Here we look at 9 crystals of three elements. Their mean nearest-neighbour distance, formation energy and effective hole mass were calculated with HSE06 in the unnamed plane-wave code and are given in the table. The mean atomic mass simply follows from each formula and does not come from the calculations.

```json
[
  {"crystal": "Zn2HgTe3", "structure": "P1", "mean nearest-neighbour distance (Å)": 2.694, "formation energy (eV/atom)": -0.35, "mean atomic mass (u)": 119, "hole mass (mₑ)": 0.3},
  {"crystal": "AlInSe2", "structure": "Pmmn", "mean nearest-neighbour distance (Å)": 2.611, "formation energy (eV/atom)": -0.64, "mean atomic mass (u)": 75, "hole mass (mₑ)": 0.2},
  {"crystal": "Hg3PbS4", "structure": "P-43m", "mean nearest-neighbour distance (Å)": 2.611, "formation energy (eV/atom)": -0.25, "mean atomic mass (u)": 117, "hole mass (mₑ)": 1.3},
  {"crystal": "CaCu2S2", "structure": "P-3m1", "mean nearest-neighbour distance (Å)": 2.484, "formation energy (eV/atom)": -1.12, "mean atomic mass (u)": 46, "hole mass (mₑ)": 0.5},
  {"crystal": "AlAuS2", "structure": "P3m1", "mean nearest-neighbour distance (Å)": 2.370, "formation energy (eV/atom)": -0.66, "mean atomic mass (u)": 72, "hole mass (mₑ)": 0.5},
  {"crystal": "CaPbO3", "structure": "R-3", "mean nearest-neighbour distance (Å)": 2.170, "formation energy (eV/atom)": -1.75, "mean atomic mass (u)": 59, "hole mass (mₑ)": 2.8},
  {"crystal": "MgHfN2", "structure": "P3m1", "mean nearest-neighbour distance (Å)": 2.074, "formation energy (eV/atom)": -1.43, "mean atomic mass (u)": 58, "hole mass (mₑ)": 0.5},
  {"crystal": "SrNb6O16", "structure": "Amm2", "mean nearest-neighbour distance (Å)": 1.948, "formation energy (eV/atom)": -2.81, "mean atomic mass (u)": 39, "hole mass (mₑ)": 2.4},
  {"crystal": "W2SO5", "structure": "P4mm", "mean nearest-neighbour distance (Å)": 1.862, "formation energy (eV/atom)": -1.76, "mean atomic mass (u)": 60, "hole mass (mₑ)": 1.6}
]
```

The largest mean nearest-neighbour distance belongs to Zn2HgTe3 (2.694 Å). The smallest mean nearest-neighbour distance belongs to W2SO5 (1.862 Å). As a rule of thumb for this table, the mean nearest-neighbour distance is larger in crystals whose formation energy is higher. Not every pair fits. Hg3PbS4 has a formation energy of -0.25 eV/atom and Zn2HgTe3 one of -0.35 eV/atom, so the formation energy of Hg3PbS4 is higher, but the mean nearest-neighbour distance of Hg3PbS4 is smaller: 2.611 Å, compared with 2.694 Å for Zn2HgTe3.